## Work function, mean nearest-neighbour distance and surface energy of films with (001) faces that contain oxygen

For 9 films with (001) faces that contain oxygen I computed the work function, mean nearest-neighbour distance and surface energy with r2SCAN. The calculations were carried out in VASP, and the table summarizes the results.

```
crystal       crystal structure    film  work function (eV)  mean nearest-neighbour distance (Å)  surface energy (J/m²)
VO2(001)               P4_2/mnm   5.6 Å               4.986                                 1.78                   1.27
CsO2(001)                I4/mmm  10.7 Å               4.373                                 1.88                   0.14
MoO2(001)              P4_2/mnm   5.4 Å               4.382                                 1.90                   1.32
PtO2(001)                  Pnnm   7.9 Å               5.800                                 1.96                   2.69
SbO2(001)                  C2/c  14.3 Å               6.655                                 2.00                   1.80
LiFeO2(001)            I4_1/amd   8.1 Å               4.504                                 2.01                   0.94
BaCuO2(001)                Cmcm   6.0 Å               2.965                                 2.06                   0.86
Sr2VO4(001)              I4/mmm  12.6 Å               1.981                                 2.12                   0.72
Ba2IrO4(001)             I4/mmm  19.8 Å               2.163                                 2.23                   0.49
```

I find the largest work function for SbO2(001) (6.655 eV) and the smallest work function for Sr2VO4(001) (1.981 eV). As a rule, though not without exception, a crystal with a larger work function also has a higher surface energy here. An exception is CsO2(001): its work function of 4.373 eV is larger than that of Sr2VO4(001) (1.981 eV), but its surface energy is lower, 0.14 J/m² compared with 0.72 J/m². The crystals CsO2(001) and MoO2(001) have nearly the same work function, 4.373 eV and 4.382 eV, yet their surface energies differ clearly, 0.14 J/m² against 1.32 J/m².